# Crystals of two elements: effective electron mass and effective hole mass

This table gives the effective electron mass and effective hole mass of 17 crystals of two elements as calculated with GLLB-SC in GPAW. Before these calculations, the crystal structures had been relaxed with r2SCAN+D3(BJ). Unlike the other columns, the mean atomic mass needs no calculation. It is fixed by the chemical formula.

<table>
<tr><th>crystal</th><th>electron mass (mₑ)</th><th>hole mass (mₑ)</th><th>mean atomic mass (u)</th></tr>
<tr><td>GaTe (C2/m)</td><td>0.241</td><td>0.376</td><td>99</td></tr>
<tr><td>GaSe (P6_3/mmc)</td><td>0.145</td><td>0.324</td><td>74</td></tr>
<tr><td>Sb2O3 (Fd-3m)</td><td>0.595</td><td>1.734</td><td>58</td></tr>
<tr><td>Sb2S3 (C2/m)</td><td>0.511</td><td>0.592</td><td>68</td></tr>
<tr><td>Bi2O3 (Fd-3m)</td><td>0.619</td><td>5.283</td><td>93</td></tr>
<tr><td>ZrS2 (CdI2 type)</td><td>0.724</td><td>0.892</td><td>52</td></tr>
<tr><td>MgI2 (CdI2 type)</td><td>0.487</td><td>0.783</td><td>93</td></tr>
<tr><td>PtO2 (CdI2 type)</td><td>1.050</td><td>2.260</td><td>76</td></tr>
<tr><td>TeBr2 (rutile)</td><td>0.528</td><td>1.213</td><td>96</td></tr>
<tr><td>CuI (P3m1)</td><td>0.234</td><td>0.596</td><td>95</td></tr>
<tr><td>PbI2 (P6_3mc)</td><td>0.385</td><td>1.089</td><td>154</td></tr>
<tr><td>Bi2S3 (C2/m)</td><td>0.300</td><td>1.559</td><td>103</td></tr>
<tr><td>HgI (I4/mmm)</td><td>0.199</td><td>0.614</td><td>164</td></tr>
<tr><td>SiP2 (Pbam)</td><td>0.325</td><td>0.779</td><td>30</td></tr>
<tr><td>TeCl2 (rutile)</td><td>0.759</td><td>2.248</td><td>66</td></tr>
<tr><td>BeCl2 (Ibam)</td><td>0.675</td><td>3.141</td><td>27</td></tr>
<tr><td>PCl2 (P-1)</td><td>1.394</td><td>1.461</td><td>34</td></tr>
</table>

Of all crystals in the table, PCl2 has the largest effective electron mass, at 1.394 mₑ, and GaSe the smallest, at 0.145 mₑ. Crystals with a larger effective electron mass tend to have a larger effective hole mass as well. The effective electron mass of PCl2 is larger than that of Bi2O3, 1.394 mₑ compared with 0.619 mₑ, and still its effective hole mass is smaller: 1.461 mₑ for PCl2, 5.283 mₑ for Bi2O3. If only the 3 crystals that contain chlorine are taken, the mean effective electron mass is 0.943 mₑ. For the crystals that remain it is 0.453 mₑ.